**Computed degree of spin polarisation near the Fermi level, net spin moment per atom and density of states near the Fermi level of crystals of two elements**

For 11 crystals of two elements, we calculated degree of spin polarisation near the Fermi level, net spin moment per atom and density of states near the Fermi level with PBE as implemented in FLEUR MaX-R8.1, and the results are collected below. The mean atomic mass column is not a result of the calculations but follows from the formula.

```
crystal             degree of spin polarisation (%)  net moment per atom (μB)  DOS within 0.2 eV of the Fermi level (states/eV per atom)  mean atomic mass (u)
Mn2O3 (R-3c)                                  51.97                      1.58                                                        0.5                  31.6
V3Ga (Pm-3n)                                   5.28                      0.17                                                        1.8                  55.6
Fe5Ni3 (Im-3m)                                76.36                      1.95                                                        1.4                  56.9
FeNi2 (I4/mmm)                                57.22                      1.29                                                        0.8                  57.7
YCo5 (P6/mmm)                                 78.71                      1.18                                                        1.6                  63.9
CrSe (wurtzite)                              100.00                      2.00                                                        0.7                  65.5
LuNi5 (P6/mmm)                                29.66                      0.25                                                        1.0                  78.1
CoRh (P3m1)                                   10.75                      0.93                                                        1.4                  80.9
CoAg (WC type)                                69.87                      0.90                                                        1.0                  83.4
Cr2Te3 (R-3)                                  82.84                      1.21                                                        0.3                  97.4
CrIr3 (Cu3Au type)                            41.81                      0.29                                                        0.7                 157.2
```

The degree of spin polarisation near the Fermi level runs from 5.28 % for V3Ga up to 100.00 % for CrSe. As a rule, crystals with a higher degree of spin polarisation near the Fermi level here also have a larger net spin moment per atom, though not every pair follows it. The tendency does not hold for YCo5 and Mn2O3. The degree of spin polarisation near the Fermi level is 78.71 % for YCo5 and 51.97 % for Mn2O3, while the net spin moment per atom is 1.18 μB and 1.58 μB respectively, so the net spin moment per atom of YCo5 is smaller. A mean degree of spin polarisation near the Fermi level of 74.88 % holds for the 3 crystals that contain chromium, while the rest average 47.48 %.